The table lists formation energy, volume per atom and density for 7 crystals that contain nitrogen, calculated with PBEsol in VASP 6.6.1.

| crystal | structure | formation energy (eV/atom) | volume per atom (Å³) | density (g/cm³) |
|---|---|---|---|---|
| GaIn5N6 | P-6m2 | 0.052 | 14.21 | 7.1 |
| Li2Zn2PN | R3m | −0.350 | 12.39 | 4.2 |
| TiNbN2 | P-6 | −1.469 | 10.84 | 6.5 |
| AlIn3PN3 | Pm | −0.185 | 16.15 | 5.7 |
| HfTiNbN3 | P-3m1 | −1.713 | 10.40 | 9.6 |
| Zn3MoN4 | Pmc2_1 | −0.165 | 12.27 | 5.9 |
| Cu3Sn2IN | R3m | 0.250 | 19.09 | 7.1 |

Of all entries, Cu3Sn2IN shows the highest formation energy (0.250 eV/atom) and HfTiNbN3 the lowest (−1.713 eV/atom). A larger volume per atom mostly goes with a higher formation energy in this table. Compared with Zn3MoN4, Li2Zn2PN has a larger volume per atom (12.39 Å³ against 12.27 Å³) but a lower formation energy (−0.350 eV/atom against −0.165 eV/atom), contrary to the tendency.